### Calculated substitution energy and maximum atomic spin moment of cobalt-doped crystals

Listed below are 13 cobalt-doped crystals with their substitution energy and maximum atomic spin moment. All values were computed with PBEsol using VASP.

```
crystal     crystal structure                      defect  substitution energy (eV)  max. spin moment of an atom (μB)
AlGaO3                    R-3  Co-doped, cell of 40 atoms                      3.54                               2.9
Fe2S3O12                  R-3  Co-doped, cell of 34 atoms                      1.55                               4.0
Ag                        hcp  Co-doped, cell of 36 atoms                      1.53                               1.7
Cu2O                    Pn-3m  Co-doped, cell of 24 atoms                      0.89                               1.8
CaCu2SnSe4                I-4  Co-doped, cell of 32 atoms                      0.81                               1.7
Cr2CuS4                spinel  Co-doped, cell of 28 atoms                      0.73                               2.6
Cu3PSe4                Pmn2_1  Co-doped, cell of 32 atoms                      0.67                               1.5
Al2Ni3                 P4/mmm  Co-doped, cell of 40 atoms                      0.38                               1.0
RuSb2                    Pnnm  Co-doped, cell of 24 atoms                      0.33                               0.7
Pd                        fcc  Co-doped, cell of 27 atoms                      0.17                               2.2
Ir                        fcc  Co-doped, cell of 27 atoms                      0.14                               0.8
FeGe                    P2_13  Co-doped, cell of 32 atoms                     −0.18                               1.1
CaNi4O8                  R-3m  Co-doped, cell of 26 atoms                     −1.03                               1.3
```

The table shows a broad positive relation between substitution energy and maximum atomic spin moment: a higher substitution energy usually accompanies a larger maximum atomic spin moment. Counter to this, Co-doped RuSb2 combines a higher substitution energy than Co-doped CaNi4O8 (0.33 eV against −1.03 eV) with a smaller maximum atomic spin moment (0.7 μB against 1.3 μB). Pair with matching substitution energy but differing maximum atomic spin moment: Co-doped Fe2S3O12 (1.55 eV, 4.0 μB) and Co-doped Ag (1.53 eV, 1.7 μB). All defects are taken as neutral, and their energies are for atoms exchanged with the pure elements.